**Formation energy, effective electron mass and maximum zone-centre phonon frequency without LO shift across crystals of three elements**

The table lists 12 crystals of three elements with their formation energy, effective electron mass and maximum zone-centre phonon frequency without LO shift. All values come from PBEsol calculations run in the unnamed plane-wave code.

<table>
<tr><th>crystal</th><th>formation energy (eV/atom)</th><th>electron mass (mₑ)</th><th>max. phonon at Γ, no LO shift (cm⁻¹)</th></tr>
<tr><td>SrCu2S2 (I4/mmm)</td><td>-0.9650</td><td>0.3</td><td>306.9</td></tr>
<tr><td>Sc5GaN6 (P-6m2)</td><td>-1.6317</td><td>0.5</td><td>683.8</td></tr>
<tr><td>Zn2Cd3Te5 (R3m)</td><td>-0.3718</td><td>0.1</td><td>185.8</td></tr>
<tr><td>RbAg2I3 (Cmcm)</td><td>-0.7928</td><td>0.3</td><td>158.9</td></tr>
<tr><td>In2Ge3O6 (I4/mmm)</td><td>-0.9209</td><td>0.5</td><td>741.4</td></tr>
<tr><td>InAlN2 (P-6m2)</td><td>-0.3730</td><td>0.1</td><td>666.3</td></tr>
<tr><td>ScAuC (P6_3mc)</td><td>0.0770</td><td>0.5</td><td>444.6</td></tr>
<tr><td>ZnCdTe2 (P3m1)</td><td>-0.3670</td><td>0.1</td><td>189.8</td></tr>
<tr><td>SiCO4 (P-6m2)</td><td>-1.7136</td><td>0.7</td><td>1333.2</td></tr>
<tr><td>Zn4TeSe3 (P3m1)</td><td>-0.5767</td><td>0.1</td><td>234.5</td></tr>
<tr><td>HfGeO4 (F-43m)</td><td>-2.4384</td><td>0.7</td><td>1010.3</td></tr>
<tr><td>Zn3Hg2S5 (R3m)</td><td>-0.5422</td><td>0.1</td><td>334.4</td></tr>
</table>

Put the effective electron mass next to the maximum zone-centre phonon frequency without LO shift. Where the effective electron mass is larger, the maximum zone-centre phonon frequency without LO shift is mostly higher as well. Not every pair follows this. For RbAg2I3, the effective electron mass is 0.3 mₑ, above the 0.1 mₑ of InAlN2. But the maximum zone-centre phonon frequency without LO shift of RbAg2I3 is 158.9 cm⁻¹, which is lower than the 666.3 cm⁻¹ of InAlN2. In the table, SiCO4 has the highest maximum zone-centre phonon frequency without LO shift. That value is 1333.2 cm⁻¹. At the other end sits RbAg2I3, with 158.9 cm⁻¹.